This table holds density of states near the Fermi level and mean nearest-neighbour distance for 10 crystals of space group I4/mmm. The calculations used MS-PBEl as implemented in VASP 6.6.1.

```
crystal,DOS within 0.2 eV of the Fermi level (states/eV per atom),mean nearest-neighbour distance (Å)
TaNi2Si2,0.5,2.34
HfNi2Si2,0.5,2.37
BaRh2B2,0.2,2.38
BaIr2B2,0.2,2.39
BaPt2B2,0.2,2.42
V2Al,0.9,2.58
V2Ga,0.9,2.58
WSi2,0.1,2.60
V2Sn,0.7,2.64
InAg3,0.3,2.95
```

The mean nearest-neighbour distance is largest for InAg3, with 2.95 Å, and smallest for TaNi2Si2, with 2.34 Å. There is no clear trend between mean nearest-neighbour distance and density of states near the Fermi level among these crystals. The mean nearest-neighbour distance of V2Al is 2.58 Å, close to the 2.60 Å of WSi2. Yet the density of states near the Fermi level is 0.9 states/eV per atom for V2Al and 0.1 states/eV per atom for WSi2.